### Crystals of space group Cmc2_1 that contain fluorine: band gap, volume per atom, lattice parameter c and lattice parameter b

We ran PBE calculations in VASP for 6 crystals of space group Cmc2_1 that contain fluorine, and the table gives their band gap, volume per atom, lattice parameter c and lattice parameter b.

| crystal | band gap (eV) | volume per atom (Å³) | c (Å) | b (Å) |
|---|---|---|---|---|
| BaCuF4 | 0.0 | 15.22 | 5.806 | 14.653 |
| SrMgF4 | 6.7 | 13.90 | 5.697 | 14.738 |
| CaMgF4 | 6.7 | 12.93 | 5.444 | 14.783 |
| BaZnF4 | 4.5 | 15.65 | 5.949 | 14.931 |
| BaMnF4 | 2.0 | 16.52 | 6.044 | 15.392 |
| LaTaN2F2 | 2.3 | 14.99 | 6.195 | 15.081 |

A mean band gap of 2.2 eV holds for the 3 crystals that contain barium, compared with 5.2 eV for the others. There is a tendency for the band gap to be smaller in crystals whose volume per atom is larger. Compare BaZnF4 with BaCuF4. With 15.65 Å³, BaZnF4 has a larger volume per atom than BaCuF4 (15.22 Å³), and still its band gap of 4.5 eV is larger than that of BaCuF4, which is 0.0 eV.